For 9 crystals that contain vanadium, the table gives the maximum atomic spin moments as calculated with SCAN. The calculations were run in VASP. Before these calculations, the structures had been relaxed with a different method, r2SCAN. The mean atomic mass follows from the formula of each crystal, so it is known before any calculation is run.

```
crystal   structure  mean atomic mass (u)  max. spin moment of an atom (μB)
VBO3           R-3c                  21.9                              1.90
TiVO4          Pnc2                  27.1                              1.01
Ti2NbVO8       Cmm2                  30.6                              1.70
HfTiV2O8         P1                  38.0                              1.05
V4FeS8        F-43m                  39.7                              3.43
TaNbV2O8       C222                  42.0                              1.84
VInAgF6       F-43m                  43.1                              1.03
ZrHf2VO8       Cmmm                  52.3                              0.98
VSe            Cmcm                  65.0                              2.49
```

The two ends of the maximum atomic spin moment column are V4FeS8, whose value of 3.43 μB is the largest, and ZrHf2VO8, whose value of 0.98 μB is the smallest. Knowing the mean atomic mass of a crystal in this set says little about its maximum atomic spin moment.

The calculations describe the crystals as given, but they do not establish that all of them can be made. Some have so far existed only on paper.